**Calculated lattice parameter c, volume per atom and birefringence for crystals of space group P6_222**

The table lists lattice parameter c, volume per atom and birefringence for 7 crystals of space group P6_222. All values were calculated with PBEsol in VASP 6.6.1.

| crystal | c (Å) | volume per atom (Å³) | birefringence, extraordinary less ordinary index |
|---|---|---|---|
| CO2 | 4.640 | 8.10 | 0.0000 |
| BeF2 | 5.351 | 12.29 | 0.0023 |
| SiO2 | 5.566 | 13.86 | 0.0065 |
| MgF2 | 6.521 | 21.94 | 0.0024 |
| ZnF2 | 6.580 | 22.54 | 0.0056 |
| SnO2 | 6.588 | 22.67 | 0.0217 |
| CdF2 | 7.378 | 31.60 | 0.0079 |

Sorting by the birefringence roughly sorts the crystals by the volume per atom as well, in the same direction. One exception involves SiO2 and MgF2. Of the two, SiO2 has the higher birefringence, 0.0065 to 0.0024. Its volume per atom, at 13.86 Å³, is smaller than the 21.94 Å³ of MgF2. The birefringence ranges from 0.0000 for CO2 to 0.0217 for SnO2.